### Mean nearest-neighbour distance and Poisson's ratio of crystals of three elements

Here are 7 crystals of three elements with their mean nearest-neighbour distance and Poisson's ratio. The values were calculated with r2SCAN, using the unnamed plane-wave code. Only the mean atomic mass is not a calculated value here. It is taken from the formula of each crystal.

| crystal | structure | mean atomic mass (u) | mean nearest-neighbour distance (Å) | Poisson's ratio |
|---|---|---|---|---|
| LuWO4 | Cmmm | 70.47 | 1.990 | 0.3207 |
| SnPb3Te4 | Cmmm | 156.34 | 3.231 | 0.2358 |
| Si9Ge2Sn | Cm | 43.06 | 2.377 | 0.2118 |
| DyPtBi | half-Heusler | 188.85 | 2.908 | 0.2595 |
| Li3VS4 | P-43m | 25.00 | 2.265 | 0.2760 |
| TiWGe | I4mm | 101.45 | 2.719 | 0.2716 |
| MgZnO2 | Cmmm | 30.42 | 1.945 | 0.3697 |

On the whole, the Poisson's ratio goes down as the mean nearest-neighbour distance goes up: where the mean nearest-neighbour distance is larger, the Poisson's ratio is mostly lower. The tendency does not hold for DyPtBi and Si9Ge2Sn. Although DyPtBi has a larger mean nearest-neighbour distance (2.908 Å against 2.377 Å), its Poisson's ratio (0.2595) is higher than that of Si9Ge2Sn (0.2118).